Below are the change in volume per atom and distance to the site's neighbours of 7 beryllium-doped crystals. None of these values is measured: each was calculated with PBE, using the unnamed plane-wave code.

```
crystal      crystal structure                                                                defect  change in volume (%)  mean distance to neighbours (Å)
Ga3In2Sb5                   C2                                            Be-doped, cell of 30 atoms                 -2.73                             2.49
Li2Mn3CdO8                R-3m                                            Be-doped, cell of 28 atoms                 -2.50                             1.62
Ga7Sb3As3P                  P1                                            Be-doped, cell of 28 atoms                 -2.32                             2.37
GaAlAs2                    R3m                                            Be-doped, cell of 28 atoms                 -2.11                             2.29
Ga3InSb2As2               P3m1  Be-doped, +1.6% biaxial strain in the (0001) plane, cell of 32 atoms                 -0.50                             2.48
BP                 zinc blende                                            Be-doped, cell of 54 atoms                  0.88                             2.04
BSb                zinc blende                                            Be-doped, cell of 32 atoms                  1.09                             2.35
```

Be-doped BSb has the largest change in volume per atom in the table, at 1.09 %, whereas the smallest change in volume per atom belongs to Be-doped Ga3In2Sb5, at -2.73 %. In this table there is no clear relation between the distance to the site's neighbours and the change in volume per atom.

Although the distance to the site's neighbours of Be-doped Ga3In2Sb5 (2.49 Å) is almost equal to that of Be-doped Ga3InSb2As2 (2.48 Å), their changes in volume per atom differ clearly, at -2.73 % and -0.50 %. The mean change in volume per atom is -1.92 % among the 4 crystals that contain gallium and -0.18 % among the remainder.